**Computed minimum optical phonon frequency, volume per atom and density for crystals that contain selenium**

The table below gives the minimum optical phonon frequency, volume per atom and density of 13 crystals that contain selenium, all calculated with Stillinger-Weber in LAMMPS 22 Jul 2025.

| crystal | min. optical phonon at Γ (cm⁻¹) | volume per atom (Å³) | density (g/cm³) |
|---|---|---|---|
| Zn5Te2SeS2 (I-4m2) | 59 | 24.0 | 5.019 |
| Zn3CdTeSe3 (Pmm2) | 62 | 25.4 | 5.504 |
| Hg8Se3S5 (P3m1) | 19 | 26.2 | 7.932 |
| ZnHg2Se3 (I-4m2) | 53 | 26.2 | 7.424 |
| Zn5HgTe4Se2 (P3m1) | 28 | 27.2 | 6.092 |
| Hg4TeSeS2 (P-4m2) | 23 | 27.8 | 8.016 |
| Hg5TeSe2S2 (R3m) | 26 | 27.8 | 8.076 |
| Zn4CdTe4Se (R3m) | 34 | 28.2 | 5.676 |
| Cd4Te2SeS (Pm) | 58 | 29.9 | 5.659 |
| Cd4Te2SeS (P-42m) | 78 | 29.9 | 5.657 |
| Cd4HgTe3Se2 (R3m) | 29 | 31.4 | 6.308 |
| Cd3Te2Se (P3m1) | 47 | 31.8 | 5.845 |
| CdHg4Te4Se (I-4) | 53 | 32.6 | 7.667 |

On the whole, crystals with a higher minimum optical phonon frequency have a lower density, though not without exceptions. There are exceptions, such as CdHg4Te4Se compared with Zn5HgTe4Se2. The minimum optical phonon frequency is higher for CdHg4Te4Se, at 53 cm⁻¹ rather than 28 cm⁻¹, and yet the density is higher, at 7.667 g/cm³ rather than 6.092 g/cm³. Hg5TeSe2S2 has the highest density in the table, at 8.076 g/cm³, and Zn5Te2SeS2 the lowest, at 5.019 g/cm³. The mean density is 7.359 g/cm³ for the 7 crystals that contain mercury and 5.560 g/cm³ for all the others.